# Debye temperature and volume per atom of crystals that contain scandium

The table lists the Debye temperature and volume per atom of 14 crystals that contain scandium, calculated with PET-MAD-S 1.6 in UPET.

| crystal | structure | elastic Debye temperature (K) | volume per atom (Å³) |
|---|---|---|---|
| ScRuB | P-62m | 534.94 | 12.97 |
| Sc4Te3Se | C2/m | 285.48 | 24.23 |
| ScAlGaN3 | I4mm | 855.55 | 9.73 |
| ScAgS2 | P-42_1m | 344.79 | 19.37 |
| ScHfB2 | Pmc2_1 | 499.65 | 13.12 |
| ScTiIr4 | F-43m | 332.42 | 16.20 |
| La3ScC | Pm-3m | 205.69 | 29.35 |
| CuScO2 | P6_3/mmc | 483.31 | 12.70 |
| YSc2InN4 | P2/m | 647.36 | 12.51 |
| Sc5InN6 | Cm | 552.21 | 13.54 |
| Sc4InN5 | C2/m | 751.73 | 11.56 |
| ScInAg2S4 | I-4 | 173.35 | 24.40 |
| Sc3AgN | Pm-3m | 476.03 | 16.93 |
| Sc2ZnPd | Heusler | 323.07 | 18.07 |

There is a tendency for the volume per atom to be smaller where the Debye temperature is higher. A departure from this pattern appears for Sc5InN6 and CuScO2. The Debye temperature is higher for Sc5InN6 (552.21 K) than for CuScO2 (483.31 K), yet the volume per atom is larger for Sc5InN6 (13.54 Å³) than for CuScO2 (12.70 Å³). ScAlGaN3 shows the highest Debye temperature, 855.55 K. At the other end, ScInAg2S4 has the lowest Debye temperature, 173.35 K.